The maximum zone-centre phonon frequency without LO shift, bulk modulus and elastic constant C11 of 12 crystals of space group R3m were calculated with PET-OMat-S, using UPET 0.3.1, and are collected in the table.

```
crystal,"max. phonon at Γ, no LO shift (cm⁻¹)",bulk modulus (GPa),C11 (GPa)
SrPH,2125.84,35,64.45
WSi4C5,850.94,213,415.88
TiCrSiC,679.80,161,239.45
MgBe3SeS3,612.24,73,133.46
Si3GeSn4,433.17,46,70.17
ZnAlSbS,401.17,50,84.02
Ga2In3P5,353.09,64,115.08
Cu5Se2S3,300.38,79,92.37
Co2RhRu2,242.68,209,424.11
Ga2Cu2Pt,212.14,116,139.31
KLaTeS,196.81,29,59.87
CrCd2Pt2Ru,173.29,50,71.33
```

Among the entries, the highest maximum zone-centre phonon frequency without LO shift belongs to SrPH, at 2125.84 cm⁻¹, and the lowest to CrCd2Pt2Ru, at 173.29 cm⁻¹. The maximum zone-centre phonon frequency without LO shift shows no systematic dependence on the elastic constant C11 among these crystals.